Results for crystals that contain carbon: transverse speed of sound, longitudinal speed of sound and maximum zone-centre phonon frequency without LO shift

This table contains calculated values of transverse speed of sound, longitudinal speed of sound and maximum zone-centre phonon frequency without LO shift for 10 crystals that contain carbon. The calculations used GFN1-xTB and were carried out in tblite 0.8.0.

| crystal | transverse speed of sound (km/s) | longitudinal speed of sound (km/s) | max. phonon at Γ, no LO shift (cm⁻¹) |
|---|---|---|---|
| Ge3C (P-4m2) | 2.99 | 5.50 | 441.7 |
| Si3Ge2SnC2 (Cmm2) | 3.18 | 6.25 | 750.4 |
| NbSi3C4 (P-4m2) | 4.56 | 8.44 | 754.6 |
| Ti3CN2 (C2/m) | 4.65 | 8.63 | 557.8 |
| Ge7C (P-43m) | 2.68 | 5.11 | 310.6 |
| Ge5C3 (P-43m) | 3.51 | 6.22 | 512.7 |
| Ti2VC3 (Immm) | 4.84 | 8.86 | 591.1 |
| Si5Ge4SnC2 (Cm) | 3.28 | 6.03 | 695.5 |
| Si5PbC6 (P31m) | 4.93 | 8.42 | 803.0 |
| Si4SnC5 (I-4) | 5.37 | 9.21 | 784.1 |

- Maximum zone-centre phonon frequency without LO shift ranges from 310.6 cm⁻¹ for Ge7C to 803.0 cm⁻¹ for Si5PbC6.
- The data show a tendency for a higher transverse speed of sound to go with a higher maximum zone-centre phonon frequency without LO shift.
- Compare Ti3CN2 (transverse speed of sound 4.65 km/s, maximum zone-centre phonon frequency without LO shift 557.8 cm⁻¹) with Si3Ge2SnC2 (transverse speed of sound 3.18 km/s, maximum zone-centre phonon frequency without LO shift 750.4 cm⁻¹). Here the crystal with the higher transverse speed of sound has the lower maximum zone-centre phonon frequency without LO shift.
- Ti2VC3 and NbSi3C4 also run counter to the tendency. Of the two, Ti2VC3 has the higher transverse speed of sound (4.84 km/s versus 4.56 km/s), while its maximum zone-centre phonon frequency without LO shift is lower (591.1 cm⁻¹ versus 754.6 cm⁻¹).
- The 5 crystals that contain silicon have a mean maximum zone-centre phonon frequency without LO shift of 757.5 cm⁻¹. The others have a mean of 482.8 cm⁻¹.
- A close match in transverse speed of sound between Ti2VC3 and Si5PbC6 (4.84 km/s, 4.93 km/s) is accompanied by a clear difference in maximum zone-centre phonon frequency without LO shift (591.1 cm⁻¹, 803.0 cm⁻¹).